**Crystals with the fcc structure and their Fermi velocity, lattice parameter a and density**

The table below lists the Fermi velocity, lattice parameter a and density of 16 crystals with the fcc structure. All values were calculated with rSCAN in VASP 6.6.1.

| crystal | mean Fermi velocity (×10⁵ m/s) | a (Å) | density (g/cm³) |
|---|---|---|---|
| Al | 15.37 | 3.994 | 2.812 |
| Ag | 14.67 | 4.099 | 10.402 |
| Au | 14.27 | 4.125 | 18.645 |
| Cu | 11.55 | 3.581 | 9.191 |
| Ir | 8.14 | 3.853 | 22.314 |
| Re | 7.59 | 3.892 | 20.981 |
| Ru | 7.08 | 3.787 | 12.362 |
| Rh | 6.34 | 3.802 | 12.438 |
| Ta | 5.98 | 4.207 | 16.137 |
| Nb | 5.20 | 4.206 | 8.296 |
| Hf | 4.70 | 4.465 | 13.319 |
| Pt | 4.33 | 3.943 | 21.139 |
| La | 4.07 | 5.289 | 6.236 |
| Fe | 3.81 | 3.409 | 9.367 |
| Ni | 3.42 | 3.475 | 9.290 |
| Pd | 2.92 | 3.906 | 11.857 |

There is no discernible relation between the Fermi velocity and the density in these data.